The table below lists the longitudinal speed of sound, density and Debye temperature of 9 crystals of space group Imma, calculated with PBE in VASP 6.6.1. Unlike the other columns, the mean atomic mass is simply worked out from the formula.

| crystal | mean atomic mass (u) | longitudinal speed of sound (km/s) | density (g/cm³) | elastic Debye temperature (K) |
|---|---|---|---|---|
| NbMo | 94.43 | 5.898 | 9.31 | 385.15 |
| Cd2SnO4 | 58.22 | 5.040 | 6.59 | 331.45 |
| TiSnO3 | 42.91 | 6.578 | 5.81 | 511.94 |
| MgGa2O4 | 32.54 | 7.501 | 5.13 | 631.42 |
| SnSeS | 76.58 | 3.611 | 4.84 | 235.11 |
| Mg2SnO4 | 33.05 | 6.945 | 4.60 | 558.00 |
| MgZnSiO4 | 25.97 | 8.293 | 4.38 | 708.81 |
| BaSrCl2F2 | 55.64 | 4.038 | 4.15 | 250.37 |
| CsAlSO | 51.99 | 5.015 | 3.51 | 313.34 |

At the top of the range in longitudinal speed of sound sits MgZnSiO4 with 8.293 km/s, and at the bottom SnSeS with 3.611 km/s. The order by Debye temperature and the order by longitudinal speed of sound are identical for every crystal in the table.